Below are the minimum direct gap, surface energy and mean nearest-neighbour distance of 7 films with (010) faces. All values were calculated with r2SCAN using the unnamed plane-wave code.

```
crystal             crystal structure    film  minimum direct gap (eV)  surface energy (J/m²)  mean nearest-neighbour distance (Å)
Lu2Se3(010)                      Immm   5.5 Å                     2.40                    0.4                                 2.70
Cu2GeS3(010)                     Imm2   5.5 Å                     0.29                    0.4                                 2.20
BaSe2(010)                       C2/c   4.8 Å                     1.70                    0.4                                 2.65
NaLi2Sc3N3Cl3(010)                 Cm  15.0 Å                     3.28                    1.1                                 2.20
TaGaO4(010)                      P2/c  11.2 Å                     3.71                    1.5                                 1.90
SiGeSnN4(010)                  P2_1/m   6.3 Å                     1.01                    2.0                                 1.76
Sc4AlInN6(010)                   C2/m  14.0 Å                     0.93                    2.8                                 2.11
```

The largest minimum direct gap in the table belongs to TaGaO4(010) (3.71 eV), the smallest to Cu2GeS3(010) (0.29 eV). No clear relation between mean nearest-neighbour distance and minimum direct gap can be seen in this table.